I calculated the minimum direct gaps of 10 crystals of space group P-3m1 with LDA, using GPAW with local orbitals, and the values are collected in the table below. Before these calculations I had relaxed the crystal structures with r2SCAN+D3(BJ). The mean atomic mass I list is simply worked out from the formula of each crystal.

| crystal | minimum direct gap (eV) | mean atomic mass (u) |
|---|---|---|
| BeS | 5.2 | 20.5 |
| MgH2O2 | 4.5 | 11.7 |
| BeSe | 4.0 | 44.0 |
| BeTe | 2.5 | 68.3 |
| HfSnS4 | 1.6 | 70.9 |
| ZrHfS4 | 1.3 | 66.3 |
| HfPtS4 | 1.2 | 83.6 |
| ZrHf4Se10 | 0.9 | 106.3 |
| WSeS | 0.9 | 98.3 |
| MoSeS | 0.7 | 69.0 |

As far as I can see, mean atomic mass tends to drop as minimum direct gap rises in this set. One case that goes against this is HfPtS4 and MoSeS: HfPtS4 has the larger minimum direct gap of the two (1.2 eV against 0.7 eV), yet its mean atomic mass of 83.6 u is higher than the 69.0 u of MoSeS.